**Crystals with the Heusler structure that contain antimony: calculated maximum zone-centre phonon frequency without LO shift, lattice parameter a and minimum optical phonon frequency**

Using VASP 6.6.1 with r2SCAN, we obtained the maximum zone-centre phonon frequency without LO shift, lattice parameter a and minimum optical phonon frequency of 6 crystals with the Heusler structure that contain antimony, listed below. Mean atomic masses are taken from the chemical formulas rather than from the calculations.

| crystal | mean atomic mass (u) | max. phonon at Γ, no LO shift (cm⁻¹) | a (Å) | min. optical phonon at Γ (cm⁻¹) |
|---|---|---|---|---|
| KAg2Sb | 94 | 175.2 | 7.2297 | 22.9 |
| Ba2AgSb | 126 | 92.0 | 8.3250 | 56.3 |
| MnPt2Sb | 142 | 171.7 | 6.4829 | 59.4 |
| Ca2AgSb | 77 | 174.1 | 7.5379 | 62.6 |
| Mg2AgSb | 70 | 188.7 | 6.9788 | 65.5 |
| MnNi2Sb | 74 | 204.1 | 6.0308 | 118.9 |

- Crystals with a higher maximum zone-centre phonon frequency without LO shift tend to have a smaller lattice parameter a.
- An exception appears for KAg2Sb and MnPt2Sb, where KAg2Sb has the higher maximum zone-centre phonon frequency without LO shift (175.2 cm⁻¹ against 171.7 cm⁻¹) but a larger lattice parameter a (7.2297 Å against 6.4829 Å).
- The lattice parameter a ranges from 6.0308 Å for MnNi2Sb to 8.3250 Å for Ba2AgSb.